## Single layers and their computed work function and density of states near the Fermi level

The table lists work function and density of states near the Fermi level for 6 single layers. All values were calculated with PBE in PySCF 2.15.1. The geometries used here were relaxed with PBE+D3(BJ) first.

```
crystal    work function (eV)  DOS within 0.2 eV of the Fermi level (states/eV per atom)
TiSe2                     5.4                                                      0.299
ReMoS4                    4.3                                                      0.508
MoTeSe                    4.7                                                      0.329
TaMoS4                    6.0                                                      0.457
MoSnSe2S2                 5.8                                                      0.363
CuSe                      5.6                                                      0.634
```

TaMoS4 has the largest work function in the table, at 6.0 eV. ReMoS4 has the smallest, at 4.3 eV. The density of states near the Fermi level and the work function show no clear relation in this table.